We calculated density, mean nearest-neighbour distance and minimum direct gap for 7 crystals that contain carbon with revPBE in GPAW 26.7.0, and the results are collected in the table below. Mean atomic mass is listed for reference only. It comes from the formula, not from the calculations.

| crystal | structure | mean atomic mass (u) | density (g/cm³) | mean nearest-neighbour distance (Å) | minimum direct gap (eV) |
|---|---|---|---|---|---|
| CO2 | Fd-3m | 14.7 | 2.260 | 1.3795 | 3.7 |
| SiC | P6_3mc | 20.0 | 3.121 | 1.9045 | 3.3 |
| SiC | P3m1 | 20.0 | 3.116 | 1.9060 | 2.9 |
| HfSiC2 | P3m1 | 57.6 | 7.056 | 1.9705 | 1.4 |
| HfC | P6_3mc | 95.3 | 9.819 | 2.1767 | 0.9 |
| HfC | zinc blende | 95.3 | 9.659 | 2.1992 | 0.3 |
| SiGePb2C4 | P3m1 | 70.4 | 7.748 | 2.0390 | 0.3 |

The largest mean nearest-neighbour distance in the table belongs to HfC (zinc blende), at 2.1992 Å, and the smallest to CO2, at 1.3795 Å. Sorting by mean nearest-neighbour distance mostly sorts by mean atomic mass as well: crystals with a larger mean nearest-neighbour distance generally show a higher mean atomic mass.